The table lists maximum atomic spin moment and maximum gap near the Fermi level for 8 point defects in crystals that contain oxygen. All values were calculated with DD-PBE0 in VASP. A separate r2SCAN relaxation preceded these calculations.

| crystal | crystal structure | defect | max. spin moment of an atom (μB) | max. gap near the Fermi level (eV) |
|---|---|---|---|---|
| Pt2Bi2O7 | Fd-3m | Cr-doped, cell of 44 atoms | 2.53 | 1.275 |
| CaO | rock salt | As-doped, cell of 32 atoms | 0.38 | 3.643 |
| HfO2 | Pca2_1 | H-doped, cell of 24 atoms | 0.19 | 3.833 |
| Zr3TiO8 | I-42m | Bi-doped, cell of 24 atoms | 0.19 | 2.548 |
| Sr3AlO4F | I4/mcm | K-doped, cell of 36 atoms | 0.10 | 6.024 |
| ZnO | rock salt | Zn vacancy, cell of 31 atoms | 0.13 | 2.006 |
| AlAgSiO4 | I-4 | Ga-doped, cell of 35 atoms | 0.12 | 3.974 |
| Ni2SiO4 | spinel | 3.12% C | 1.67 | 2.296 |

A tendency is seen: as the maximum gap near the Fermi level rises, the maximum atomic spin moment mostly falls. Against this trend, the maximum atomic spin moment of As-doped CaO (0.38 μB) is larger than that of the Zn vacancy in ZnO (0.13 μB), even though the maximum gap near the Fermi level of As-doped CaO (3.643 eV) is larger than that of the Zn vacancy in ZnO (2.006 eV).